Below are 7 films with (100) faces with their electron affinity, band gap and ionisation energy, all computed at the RPBE level using GPAW. Structural relaxation was done separately, with PBEsol.

```
crystal        crystal structure                    film  electron affinity (eV)  band gap (eV)  ionisation energy (eV)
Si5Ge2C3(100)                 C2                  15.3 Å                   4.068           0.42                   4.493
HfO2(100)               P4_2/nmc                  10.7 Å                   1.695           3.81                   5.504
Li2GeO3(100)              Cmc2_1                   9.6 Å                   2.138           3.91                   6.044
Zr3Se2O4(100)                  –  8 Å, Se at the surface                   4.361           1.94                   6.306
AgIO4(100)                 I-42m                  13.0 Å                   6.120           0.36                   6.481
TaNO(100)                   C2/m                  12.4 Å                   4.657           2.12                   6.778
GeSnO4(100)              P-42_1m                   4.6 Å                   5.617           2.65                   8.268
```

As the electron affinity rises, the ionisation energy mostly rises too, though not in every case. Si5Ge2C3(100) runs against this trend: its electron affinity is larger than that of HfO2(100) (4.068 eV against 1.695 eV), yet its ionisation energy, at 4.493 eV, is lower than the 5.504 eV of HfO2(100). In this set, the ionisation energy is highest for GeSnO4(100) (8.268 eV) and lowest for Si5Ge2C3(100) (4.493 eV).